Calculated band gaps for crystals of space group I-42d

Take 16 crystals of space group I-42d. Their band gaps were worked out with LDA in FLEUR, and that is what the table shows. All crystal structures had been relaxed with r2SCAN before these calculations were run. The mean atomic mass isn't a result of the calculations. It follows directly from the formula.

```
crystal,band gap (eV),mean atomic mass (u)
In2SbAs,0.00,106.58
AlCuTe2,0.99,86.43
GeSe2,1.53,76.86
CdSnP2,0.18,73.27
MgSnAs2,0.36,73.21
CdSiAs2,0.40,72.58
AuBS2,1.29,67.97
MgGeAs2,0.57,61.69
ZnSiAs2,0.96,60.83
MgSiAs2,1.13,50.56
MgGeP2,1.32,39.72
ZnSiP2,1.19,38.85
AlCuS2,1.70,38.66
MgSiP2,1.21,28.58
LiAlS2,3.36,24.51
LiBS2,2.26,20.47
```

Looking across the table, a higher mean atomic mass tends to come with a smaller band gap. The tendency does not hold for every pair. GeSe2 has the higher mean atomic mass (76.86 u against 60.83 u for ZnSiAs2), yet its band gap of 1.53 eV is larger than that of ZnSiAs2, at 0.96 eV. Averaged over the 4 crystals that contain sulfur, the band gap is 2.15 eV. For the remaining ones it is 0.82 eV.